Results for crystals that contain sulfur: Poisson's ratio, elastic constant C12 and elastic constant C13

This table gives calculated values, not measured ones: the Poisson's ratio, elastic constant C12 and elastic constant C13 of 7 crystals that contain sulfur, obtained with PBE+D4 in CP2K.

| crystal | structure | Poisson's ratio | C12 (GPa) | C13 (GPa) |
|---|---|---|---|---|
| La2Se2S | P-6m2 | 0.409 | 69.01 | 12.22 |
| ZnHgS2 | P-4m2 | 0.356 | 37.70 | 58.51 |
| Zn3HgSe2S2 | P3m1 | 0.334 | 49.26 | 41.64 |
| Zn2SeS | P-4m2 | 0.313 | 33.88 | 57.77 |
| In4TeSe2S | P3m1 | 0.280 | 20.34 | 14.47 |
| Al4TeSe2S | P3m1 | 0.252 | 24.25 | 11.45 |
| Li4SeS | R-3m | 0.185 | 18.35 | 17.60 |

Ranking the crystals by Poisson's ratio and by elastic constant C12 gives broadly similar orders, with a higher Poisson's ratio usually meaning a higher elastic constant C12. Counter to this tendency, the elastic constant C12 of ZnHgS2 (37.70 GPa) is lower than that of Zn3HgSe2S2 (49.26 GPa), even though the Poisson's ratio of ZnHgS2 is higher (0.356 vs 0.334). Li4SeS marks the lower end of the Poisson's ratio values with 0.185, and La2Se2S the upper end with 0.409.